## Computed surface energy and density of states near the Fermi level for films that contain gallium

For 11 films that contain gallium I computed the surface energy and density of states near the Fermi level with r2SCAN. The calculations were carried out in GPAW 26.7.0, and the table summarizes the results.

\begin{tabular}{lrrrr}
\hline
crystal & crystal structure & film & surface energy (J/m²) & DOS within 0.2 eV of the Fermi level (states/eV per atom) \\
\hline
GaSnTe2(110) & P4/mmm & 12.2 Å & 0.17 & 0.44 \\
MgGaIn2(110) & I-4m2 & 8.8 Å & 0.57 & 0.43 \\
Li3Ga2(0001) & R-3m & 4.6 Å & 0.70 & 0.54 \\
Ga2InAu2(0001) & P6\_3/mmc & 12.8 Å & 0.81 & 0.35 \\
GaAu(100) & Pnma & 6.1 Å & 0.89 & 0.34 \\
Li2GaAu(110) & F-43m & 6.5 Å & 0.93 & 0.39 \\
YGa3(111) & Cu3Au type & 14.6 Å & 0.94 & 0.33 \\
LiGa2Ir(110) & Heusler & 8.5 Å & 1.06 & 0.38 \\
MgSc2Ga2(100) & P4/mbm & 3.6 Å & 1.52 & 1.15 \\
HfGaNi(10-10) & P-62m & 17.6 Å & 2.38 & 0.43 \\
GaRu3(100) & I4/mmm & 7.4 Å & 2.51 & 1.36 \\
\hline
\end{tabular}

The density of states near the Fermi level ranges from 0.33 states/eV per atom for YGa3(111) to 1.36 states/eV per atom for GaRu3(100). Across this set, the density of states near the Fermi level does not follow the surface energy in any clear way.